Computed formation energy and net spin moment per atom for crystals of four elements

Calculations with PBE+U in VASP yield the formation energy and net spin moment per atom of the 14 crystals of four elements in the table.

| crystal | formation energy (eV/atom) | net moment per atom (μB) |
|---|---|---|
| NaLa4NiO8 (Cmmm) | -3.071 | 0.07 |
| NaInNiF6 (P321) | -2.711 | 0.22 |
| LiMn2O2F3 (Cmcm) | -2.571 | 0.00 |
| Li4ZnCr3O8 (R-3m) | -2.230 | 0.50 |
| Mn2AsPO8 (Pc) | -2.027 | 0.67 |
| Li4Fe3WO8 (R-3m) | -2.008 | 0.25 |
| YMn3AgO8 (P3m1) | -1.962 | 0.69 |
| Li5Mn2Fe5O12 (C2) | -1.924 | 0.04 |
| Mn5Ga2FeO12 (Cm) | -1.912 | 1.15 |
| Zn2CoWO6 (R3) | -1.828 | 0.00 |
| V2Tl2FeO8 (P4bm) | -1.811 | 0.31 |
| GaTlNi2O5 (Cmcm) | -1.397 | 0.00 |
| Na8Ni2Ag6O9 (P-3) | -0.945 | 0.16 |
| MnAg4SeO6 (C2/c) | -0.838 | 0.00 |

In this table, the net spin moment per atom and the formation energy show no clear connection.